## Calculated ionisation energy and minimum direct gap for films with (11-20) faces

Below are the ionisation energy and minimum direct gap of 19 films with (11-20) faces, all computed with HSE06@PBE using GPAW 26.7.0. The geometries used here were relaxed with PBEsol beforehand.

```
crystal              crystal structure                    film  ionisation energy (eV)  minimum direct gap (eV)
K4HgP2(11-20)                     R-3m                   5.6 Å                    2.48                    1.107
K4PdPt(11-20)                     R-3m                  10.7 Å                    3.19                    1.364
Ca2BrN(11-20)                     R-3m                   3.7 Å                    3.63                    1.956
Ca2NCl(11-20)                     R-3m                  10.9 Å                    3.65                    2.247
LiSbTe2(11-20)                   P-3m1                   4.3 Å                    4.81                    1.704
Al2Ga4Sb3As3(11-20)                  –  8 Å, Sb at the surface                    4.84                    1.527
GeSnTeS(11-20)                     R3m                   8.3 Å                    4.85                    1.190
Al4Ga2Sb3As3(11-20)                  –  9 Å, As at the surface                    5.23                    1.417
MgO2(11-20)                       R-3m                   4.8 Å                    5.61                    3.724
CdPbSeS(11-20)                     R3m                   4.1 Å                    5.62                    2.942
AlGaSbP(11-20)                     R3m                   4.1 Å                    5.71                    2.340
Al2CS(11-20)                      P3m1                   3.4 Å                    5.84                    3.123
GaInP2(11-20)                      R3m                   4.0 Å                    5.93                    2.760
ZnCdSeS(11-20)                     R3m                   8.0 Å                    6.47                    2.701
AlN(11-20)                    wurtzite                   7.8 Å                    6.58                    4.019
Zn2SeS(11-20)                      R3m                   7.8 Å                    6.59                    3.275
BN(11-20)                     wurtzite                   8.9 Å                    7.52                    5.774
CaCdF4(11-20)                     R-3m                   3.8 Å                    9.15                    6.600
KYF4(11-20)                       R-3m                   4.0 Å                    9.62                    8.614
```

Of all entries, KYF4(11-20) has the largest minimum direct gap (8.614 eV) and K4HgP2(11-20) the smallest minimum direct gap (1.107 eV). In most cases, a crystal with a larger minimum direct gap also has a higher ionisation energy. MgO2(11-20) goes against this: its minimum direct gap is larger than that of ZnCdSeS(11-20) (3.724 eV against 2.701 eV), yet its ionisation energy is lower (5.61 eV against 6.47 eV).